# Point defects in crystals that contain cobalt, calculated density of states near the Fermi level and change in volume per atom

Calculated values (PBEsol, VASP) of the density of states near the Fermi level and change in volume per atom are tabulated for 7 point defects in crystals that contain cobalt.

\begin{tabular}{lrrrr}
\hline
crystal & crystal structure & defect & DOS within 0.4 eV of the Fermi level (states/eV per atom) & change in volume (\%) \\
\hline
TaCo4W & P-6m2 & 12.5\% Fe & 1.37 & 0.30 \\
YCo5 & P6/mmm & 3.33\% Cu & 1.40 & 0.21 \\
Al2Co3Ir3 & P-6m2 & 11.1\% Ni & 1.24 & 0.04 \\
MnCoP & Pnma & 25\% S & 0.56 & -0.13 \\
Fe2Co3Ag3 & P4mm & 12.5\% Ni & 0.85 & -0.22 \\
Co3Ir & P-6m2 & 25\% Mn & 1.23 & -2.66 \\
AlCo & P2\_13 & 25\% Si & 0.85 & -2.76 \\
\hline
\end{tabular}

The change in volume per atom and the density of states near the Fermi level tend to increase together. MnCoP with 25% S and Co3Ir with 25% Mn run against this. MnCoP with 25% S has the larger change in volume per atom (−0.13 % against −2.66 %), but its density of states near the Fermi level, 0.56 states/eV per atom, is lower than the 1.23 states/eV per atom of Co3Ir with 25% Mn. Of all entries, the density of states near the Fermi level is highest for YCo5 with 3.33% Cu, at 1.40 states/eV per atom, and lowest for MnCoP with 25% S, at 0.56 states/eV per atom.